## Crystals that contain oxygen with their calculated degree of spin polarisation near the Fermi level and mean nearest-neighbour distance

Listed are 7 crystals that contain oxygen and their degree of spin polarisation near the Fermi level and mean nearest-neighbour distance. The calculations used PBEsol and were carried out in SIESTA 5.4.2.

```
crystal             degree of spin polarisation (%)  mean nearest-neighbour distance (Å)
VO2 (P4_2/mnm)                                90.72                                 1.91
Li2CoCuO4 (I-4m2)                             47.98                                 1.94
MnCoO2 (I4_1/amd)                             40.66                                 2.08
Sr2NbRuO6 (I4/m)                              71.05                                 2.11
Ba2ScRuO6 (Fm-3m)                             36.39                                 2.15
Ba2FeHgO4 (P4/mmm)                            29.22                                 2.20
SrRuSO2 (P4/mmm)                              10.47                                 2.22
```

Among these crystals, VO2 has the highest degree of spin polarisation near the Fermi level (90.72 %) and SrRuSO2 the lowest degree of spin polarisation near the Fermi level (10.47 %). As a rule here, the mean nearest-neighbour distance is smaller in crystals whose degree of spin polarisation near the Fermi level is higher. Not every crystal fits. Sr2NbRuO6 has the higher degree of spin polarisation near the Fermi level (71.05 %, against 47.98 % for Li2CoCuO4) but the larger mean nearest-neighbour distance (2.11 Å, against 1.94 Å).